**Properties of crystals of space group C2: minimum direct gap and mean nearest-neighbour distance**

This table collects calculated minimum direct gap and mean nearest-neighbour distance for 7 crystals of space group C2. All values come from PW91 calculations carried out in SIESTA.

```
crystal    minimum direct gap (eV)  mean nearest-neighbour distance (Å)
MgZnO2                       1.938                               1.9954
Si2GeSnO8                    2.943                               1.6936
Y2TaNbO8                     3.814                               1.9707
Si2GeCO8                     4.144                               1.5585
ZrSi2GeO8                    4.255                               1.6861
Si2GeO6                      4.432                               1.6597
CO2                          7.290                               1.4019
```

In this table the largest minimum direct gap belongs to CO2 (7.290 eV) and the smallest to MgZnO2 (1.938 eV). As a rule, though not without exceptions, the crystals whose mean nearest-neighbour distance is larger have the smaller minimum direct gap. Compared with Si2GeSnO8, Y2TaNbO8 has the larger mean nearest-neighbour distance (1.9707 Å against 1.6936 Å) and yet the larger minimum direct gap (3.814 eV against 2.943 eV).

Whether every one of these crystals can actually be made is not shown by such calculations. Some are known only on paper.